Calculated minimum direct gaps for crystals that contain cobalt

Below are minimum direct gaps of 6 crystals that contain cobalt. None of the values is measured. They were computed in GPAW with revPBE. All crystal structures come from an earlier relaxation with PBE. Mean atomic mass comes from the chemical formula, not from the calculations.

```
crystal    structure  mean atomic mass (u)  minimum direct gap (eV)
Co2SbAsS2       P2_1                  63.1                     0.71
MgCdCo4O8      F-43m                  35.7                     0.64
LiCoF4        P2_1/c                  23.6                     0.49
Co3O4          Fd-3m                  34.4                     0.39
CoSbS          P2_13                  70.9                     0.77
CdCo4HgO8      F-43m                  48.3                     0.59
```

At the top of the minimum direct gap range is CoSbS, with 0.77 eV. At the bottom is Co3O4, with 0.39 eV. Sorting by mean atomic mass roughly sorts by minimum direct gap too. The crystals with a higher mean atomic mass mostly show a larger minimum direct gap.

Co3O4 and LiCoF4 form an exception. Co3O4 has a higher mean atomic mass (34.4 u against 23.6 u). Its minimum direct gap is smaller all the same (0.39 eV against 0.49 eV). A mean minimum direct gap of 0.54 eV holds for the 3 crystals that contain oxygen. The remaining ones average 0.66 eV. These calculations do not show whether all of these crystals can be made. Some exist only on paper.